Table of change in volume per atom, distance to the site's neighbours and substitution energy for a set of cadmium-doped crystals that contain oxygen

Listed below are the change in volume per atom, distance to the site's neighbours and substitution energy of 9 cadmium-doped crystals that contain oxygen. All values are calculated, with PET-MAD-S 1.6 as the method and UPET 0.3.1 as the program.

| crystal | crystal structure | defect | change in volume (%) | mean distance to neighbours (Å) | substitution energy (eV) |
|---|---|---|---|---|---|
| Ba2AlSbO6 | Fm-3m | Cd-doped, cell of 40 atoms | 4.27 | 2.144 | 6.0 |
| MgZnO2 | Cm | Cd-doped, cell of 24 atoms | 2.72 | 2.161 | 3.6 |
| Ti4O5 | I4/m | Cd-doped, cell of 36 atoms | 2.32 | 2.232 | 3.8 |
| LiCuO | I4/mmm | Cd-doped, cell of 36 atoms | 1.74 | 2.679 | 2.7 |
| InCuO2 | R-3m | Cd-doped, cell of 28 atoms | 1.53 | 2.112 | 0.1 |
| Na3InO2 | Pmmm | Cd-doped, cell of 24 atoms | 0.74 | 2.010 | 0.0 |
| LiTa2AgO6 | R3 | Cd-doped, cell of 40 atoms | −0.15 | 2.227 | −0.9 |
| NaNbO3 | R3c | Cd-doped, cell of 40 atoms | −0.24 | 2.414 | 2.3 |
| GaInBi2O6 | R3 | Cd-doped, cell of 30 atoms | −2.32 | 2.186 | −0.2 |

Of the crystals in the table, Cd-doped Ba2AlSbO6 has the highest substitution energy, at 6.0 eV, and Cd-doped LiTa2AgO6 the lowest, at −0.9 eV. A higher substitution energy is, for the most part, accompanied by a larger change in volume per atom. Cd-doped NaNbO3 and Cd-doped Na3InO2 form an exception: the higher substitution energy belongs to Cd-doped NaNbO3 (2.3 eV, compared with 0.0 eV), whereas its change in volume per atom (−0.24 %) is smaller than that of Cd-doped Na3InO2 (0.74 %).

The energies listed are for neutral defects, the atoms being exchanged with the pure elements.